**Point defects in crystals that contain silicon: maximum gap near the Fermi level and maximum atomic spin moment**

For 8 point defects in crystals that contain silicon, we calculated the maximum gap near the Fermi level and maximum atomic spin moment with PBE+D3(BJ) in Quantum ESPRESSO, and the results are collected in the table below. Each structure had been relaxed with PBE before the present calculations.

```
crystal   crystal structure                                      defect  max. gap near the Fermi level (eV)  max. spin moment of an atom (μB)
Si5GeN8                 I-4  Si vacancy (site 2 of 2), cell of 27 atoms                               2.252                             0.424
Si3Ge3N8                 R3                   C-doped, cell of 28 atoms                               1.407                             0.424
SiO2                 P6_322           Cu interstitial, cell of 37 atoms                               1.718                             0.422
SiC                  P6_3mc                                    16.7% Sb                               0.536                             0.405
Si3N4                P6_3/m                   C-doped, cell of 42 atoms                               2.660                             0.384
SiS2                  I-42d                                    6.25% As                               1.814                             0.306
Si2GeN4               I-42d            N interstitial, cell of 29 atoms                               1.127                             0.222
SiGeO4                  I-4                  Sb-doped, cell of 30 atoms                               2.399                             0.125
```

At 2.660 eV, the maximum gap near the Fermi level of C-doped Si3N4 is the largest in the table. That of SiC with 16.7% Sb, 0.536 eV, is the smallest. Comparing the maximum atomic spin moment with the maximum gap near the Fermi level across the table reveals no clear trend.